**Work function and density of states near the Fermi level of films that contain ruthenium**

For each of 11 films that contain ruthenium, we calculated the work function and density of states near the Fermi level with LDA, using VASP. The atomic positions and cell shapes had already been relaxed with r2SCAN, not with the method used for these calculations.

| crystal | crystal structure | film | work function (eV) | DOS within 0.2 eV of the Fermi level (states/eV per atom) |
|---|---|---|---|---|
| PdRuSiGe(100) | P2_1 | 14.4 Å | 4.6 | 0.3 |
| Al3Ru2(101) | I4/mmm | 12.0 Å | 4.3 | 0.4 |
| Al4CuRu(100) | I422 | 11.9 Å | 4.4 | 0.5 |
| Zr3Ru2MoSi3(010) | Amm2 | 17.7 Å | 4.2 | 0.5 |
| Sc3AuRu2(101) | P4/mmm | 12.3 Å | 3.7 | 0.6 |
| TiAlCoRu(110) | F-43m | 10.4 Å | 4.7 | 0.6 |
| ThRu2Ge2(100) | I4/mmm | 8.5 Å | 4.5 | 0.7 |
| RuO2(100) | rutile | 6.7 Å | 6.0 | 0.7 |
| TiAlRu2(110) | P4/mmm | 6.4 Å | 4.9 | 0.9 |
| IrRu(11-20) | R-3m | 8.1 Å | 4.9 | 1.4 |
| GaRu3(100) | I4/mmm | 5.6 Å | 5.1 | 1.6 |

There is a general trend for the work function and the density of states near the Fermi level to rise together, although it does not hold for every crystal. Compare PdRuSiGe(100) and Sc3AuRu2(101). The work function of PdRuSiGe(100) (4.6 eV) is larger than that of Sc3AuRu2(101) (3.7 eV), but the density of states near the Fermi level of PdRuSiGe(100) (0.3 states/eV per atom) is lower than that of Sc3AuRu2(101) (0.6 states/eV per atom).